For 12 films that contain oxygen, the table reports the mean nearest-neighbour distance and surface energy, computed at the rigid-ion Morse level in LAMMPS.

```json
[
  {"crystal": "BaO(001)", "crystal structure": "rock salt", "film": "11.0 Å", "mean nearest-neighbour distance (Å)": 2.7506, "surface energy (J/m²)": 0.576},
  {"crystal": "BaSrO2(110)", "crystal structure": "P4/mmm", "film": "13.6 Å", "mean nearest-neighbour distance (Å)": 2.6229, "surface energy (J/m²)": 0.529},
  {"crystal": "CaO(001)", "crystal structure": "rock salt", "film": "14.5 Å", "mean nearest-neighbour distance (Å)": 2.3872, "surface energy (J/m²)": 0.814},
  {"crystal": "MgO(001)", "crystal structure": "rock salt", "film": "12.5 Å", "mean nearest-neighbour distance (Å)": 2.1165, "surface energy (J/m²)": 1.109},
  {"crystal": "Mg4ZnO5(110)", "crystal structure": "I4/mmm", "film": "8.5 Å", "mean nearest-neighbour distance (Å)": 2.0994, "surface energy (J/m²)": 1.085},
  {"crystal": "Mg3Zn2O5(010)", "crystal structure": "Immm", "film": "8.5 Å", "mean nearest-neighbour distance (Å)": 2.0953, "surface energy (J/m²)": 1.067},
  {"crystal": "MgZnO2(010)", "crystal structure": "Cmmm", "film": "7.9 Å", "mean nearest-neighbour distance (Å)": 1.9023, "surface energy (J/m²)": 2.913},
  {"crystal": "MgGeO3(0001)", "crystal structure": "R-3", "film": "13.9 Å", "mean nearest-neighbour distance (Å)": 1.8815, "surface energy (J/m²)": 1.222},
  {"crystal": "ScAlO3(11-20)", "crystal structure": "R-3", "film": "10.2 Å", "mean nearest-neighbour distance (Å)": 1.8615, "surface energy (J/m²)": 2.073},
  {"crystal": "ZnGeO3(11-20)", "crystal structure": "R-3", "film": "10.0 Å", "mean nearest-neighbour distance (Å)": 1.8373, "surface energy (J/m²)": 1.889},
  {"crystal": "Sc2TiSiO7(010)", "crystal structure": "Cm", "film": "4.3 Å", "mean nearest-neighbour distance (Å)": 1.7557, "surface energy (J/m²)": 1.594},
  {"crystal": "Sc2Si2O7(110)", "crystal structure": "C2/m", "film": "15.4 Å", "mean nearest-neighbour distance (Å)": 1.6921, "surface energy (J/m²)": 1.174}
]
```

- MgZnO2(010) shows the highest surface energy in the set, 2.913 J/m², while BaSrO2(110) shows the lowest, 0.529 J/m².
- Across the table, the mean nearest-neighbour distance mostly falls as the surface energy rises, though not in every case.
- One case that departs from this is MgZnO2(010), whose surface energy of 2.913 J/m² exceeds the 1.174 J/m² of Sc2Si2O7(110), while its mean nearest-neighbour distance of 1.9023 Å is larger than the 1.6921 Å of Sc2Si2O7(110).
- Of the crystals listed, 4 contain zinc. Their mean surface energy is 1.738 J/m², against 1.136 J/m² for the remainder.